Below are density of states near the Fermi level and work function of 6 films with (001) faces. None of the values is measured. They were computed in VASP 6.6.1 with BLYP. All crystal structures come from an earlier relaxation with PBE.

| crystal | crystal structure | film | DOS within 0.2 eV of the Fermi level (states/eV per atom) | work function (eV) |
|---|---|---|---|---|
| Ti2N(001) | I4_1/amd | 6.7 Å | 0.73 | 3.228 |
| TiSi2(001) | Fddd | 10.7 Å | 0.64 | 3.357 |
| CrTe(001) | rock salt | 17.2 Å | 0.46 | 3.775 |
| TiCu(001) | P4/nmm | 11.8 Å | 1.17 | 3.807 |
| ScBN2(001) | C2/m | 9.9 Å | 0.13 | 4.109 |
| ScP(001) | rock salt | 13.3 Å | 0.11 | 4.129 |

The work function and the density of states near the Fermi level tend to move in opposite directions. Crystals with a larger work function mostly have a lower density of states near the Fermi level. Not every pair fits. For TiCu(001), the work function is 3.807 eV, larger than the 3.357 eV of TiSi2(001). Its density of states near the Fermi level of 1.17 states/eV per atom is higher than the 0.64 states/eV per atom of TiSi2(001). CrTe(001) and TiCu(001) have nearly the same work function: 3.775 eV and 3.807 eV. Their densities of states near the Fermi level differ clearly: 0.46 states/eV per atom and 1.17 states/eV per atom.